# Calculated density and mean nearest-neighbour distance across crystals that contain tungsten

We compute the density and mean nearest-neighbour distance of 8 crystals that contain tungsten with PBE+D3(BJ), using VASP, and collect the results in the table.

| crystal | structure | density (g/cm³) | mean nearest-neighbour distance (Å) |
|---|---|---|---|
| NbW3S8 | P-6m2 | 7.1 | 2.42 |
| TaW3SeS7 | P3m1 | 7.9 | 2.43 |
| WMo2Se3S3 | Cm | 7.0 | 2.44 |
| NbWMo2Se8 | Imm2 | 7.6 | 2.54 |
| W3MoTe4S4 | Pm | 8.3 | 2.55 |
| TaW2MoSe8 | P3m1 | 8.7 | 2.55 |
| TaW2MoSe8 | P-6m2 | 8.7 | 2.55 |
| HfW3Te2Se6 | P3m1 | 9.2 | 2.60 |

Where the mean nearest-neighbour distance is larger, the density is usually higher too. One exception involves WMo2Se3S3 and NbW3S8. The mean nearest-neighbour distance of WMo2Se3S3 is larger (2.44 Å against 2.42 Å), but its density is lower (7.0 g/cm³ against 7.1 g/cm³). The mean density reaches 7.6 g/cm³ among the 4 crystals that contain sulfur and 8.5 g/cm³ among the rest. The density reaches its maximum for HfW3Te2Se6 (9.2 g/cm³) and its minimum for WMo2Se3S3 (7.0 g/cm³).